Listed below are the mean nearest-neighbour distance and band gap of 9 crystals of space group C2/m. All values were calculated with SCAN using VASP.

```
crystal	mean nearest-neighbour distance (Å)	band gap (eV)
WMoO6	1.894	0.60
Al6GaInN8	2.005	3.05
Si5Ge	2.352	0.53
SiGe2	2.383	0.68
FeCo2Ni	2.415	0.00
Ta4Co7Cu	2.461	0.00
FeCo2Pt	2.518	0.00
Ta2Mo3	2.705	0.00
Ge3Te2Se	2.876	0.20
```

Where the band gap is larger, the mean nearest-neighbour distance is usually smaller. This does not hold for Ge3Te2Se and FeCo2Ni. The band gap of Ge3Te2Se is larger, 0.20 eV against 0.00 eV, while its mean nearest-neighbour distance is larger, 2.876 Å against 2.415 Å. A mean band gap of 0.00 eV is found for the 3 crystals that contain cobalt, compared with 0.84 eV for the rest.